Using PBEsol as implemented in VASP, the elastic constant C13, linear thermal expansion coefficient at 300 K, elastic constant C11 and elastic constant C44 were calculated for 11 crystals of space group R-3m. The results are shown below.

```
crystal  C13 (GPa)  linear thermal expansion at 300 K (×10⁻⁶/K)  C11 (GPa)  C44 (GPa)
Li3Al2           3                                           24     115.74       29.3
PbSnS2          47                                           21     102.52       52.3
NaLaO2          32                                           19     179.51       24.1
Al3Ag           78                                           18     132.72       40.5
KLaS2           23                                           16      84.68       22.2
RbLaS2          24                                           15      80.20       22.1
CsLaS2          25                                           14      74.48       21.4
NaTiO2          60                                           13     291.11       71.6
ZrHfN2         195                                            6     489.67      210.3
HfTaC2         176                                            5     585.48      247.4
LaCuO2          80                                            3     164.90       10.7
```

The linear thermal expansion coefficient at 300 K ranges from 3 ×10⁻⁶/K for LaCuO2 up to 24 ×10⁻⁶/K for Li3Al2. Here the elastic constant C13 and the linear thermal expansion coefficient at 300 K tend to move in opposite directions. Check PbSnS2 and KLaS2 for yourself. PbSnS2 has the higher elastic constant C13 (47 GPa, against 23 GPa for KLaS2), yet its linear thermal expansion coefficient at 300 K (21 ×10⁻⁶/K) is larger than that of KLaS2 (16 ×10⁻⁶/K). Going down the group, the linear thermal expansion coefficient at 300 K falls at each step: KLaS2 16 ×10⁻⁶/K, RbLaS2 15 ×10⁻⁶/K, CsLaS2 14 ×10⁻⁶/K.